Listed here are 13 crystals that contain sulfur with their minimum direct gaps. The values come from calculations with PBE+D4, run in CP2K. The geometries used here come from an earlier relaxation with PBEsol. The mean atomic mass is not a calculated result. It follows from the chemical formula.

| crystal | structure | minimum direct gap (eV) | mean atomic mass (u) |
|---|---|---|---|
| Zn5Te3S2 | R3m | 0.36 | 77.38 |
| Zn2HgSeS2 | Imm2 | 0.62 | 79.07 |
| Zn4TeSe2S | Pm | 0.81 | 72.39 |
| MgCd4Se4S | Imm2 | 0.94 | 82.19 |
| AgAsS2 | R-3 | 1.23 | 61.73 |
| CdZnS2 | R3m | 1.38 | 60.48 |
| La8Se3S3N4 | Pm | 1.44 | 83.36 |
| Zn2SeS | P3m1 | 1.54 | 60.45 |
| Zn3SeS2 | Imm2 | 1.79 | 56.54 |
| ZnS | NiAs type | 1.81 | 48.72 |
| ZnS | P6_3mc | 2.22 | 48.72 |
| Na2S | Pnma | 2.24 | 26.01 |
| BaCa2S3 | P-3m1 | 2.51 | 52.28 |

- Crystals with a higher mean atomic mass tend to have a smaller minimum direct gap.
- Compared with Zn4TeSe2S, La8Se3S3N4 has a higher mean atomic mass, 83.36 u against 72.39 u. Even so, its minimum direct gap of 1.44 eV is larger than that of Zn4TeSe2S, 0.81 eV.
- The minimum direct gap ranges from 0.36 eV for Zn5Te3S2 to 2.51 eV for BaCa2S3.